# Formation energy and mean nearest-neighbour distance across crystals that contain silicon

The table lists formation energy and mean nearest-neighbour distance for 10 crystals that contain silicon, calculated with LDA in SIESTA 5.4.2.

```json
[
  {"crystal": "NbSi2 (P6_422)", "formation energy (eV/atom)": -0.6546, "mean nearest-neighbour distance (Å)": 2.56},
  {"crystal": "SiPbSbAs (R3m)", "formation energy (eV/atom)": 0.1770, "mean nearest-neighbour distance (Å)": 2.51},
  {"crystal": "SiS2 (P6_3/mmc)", "formation energy (eV/atom)": -0.4615, "mean nearest-neighbour distance (Å)": 2.36},
  {"crystal": "BeSiAs2 (R3m)", "formation energy (eV/atom)": -0.1267, "mean nearest-neighbour distance (Å)": 2.25},
  {"crystal": "SiSbBr (P3m1)", "formation energy (eV/atom)": -0.1037, "mean nearest-neighbour distance (Å)": 2.71},
  {"crystal": "PdPt3Si4 (Pm)", "formation energy (eV/atom)": -0.6917, "mean nearest-neighbour distance (Å)": 2.42},
  {"crystal": "TiSi (Cmmm)", "formation energy (eV/atom)": -0.6410, "mean nearest-neighbour distance (Å)": 2.60},
  {"crystal": "PdPtSi2 (Pmc2_1)", "formation energy (eV/atom)": -0.6758, "mean nearest-neighbour distance (Å)": 2.42},
  {"crystal": "Pd4SiGe3 (Pm)", "formation energy (eV/atom)": -0.5148, "mean nearest-neighbour distance (Å)": 2.47},
  {"crystal": "SiC (P-6m2)", "formation energy (eV/atom)": -0.0974, "mean nearest-neighbour distance (Å)": 1.82}
]
```

The highest formation energy is found for SiPbSbAs and the lowest formation energy for PdPt3Si4, at 0.1770 eV/atom and -0.6917 eV/atom. In this set, the formation energy does not follow the mean nearest-neighbour distance in any clear way. The mean formation energy is -0.6274 eV/atom for the 3 crystals that contain palladium and -0.2726 eV/atom for the remainder.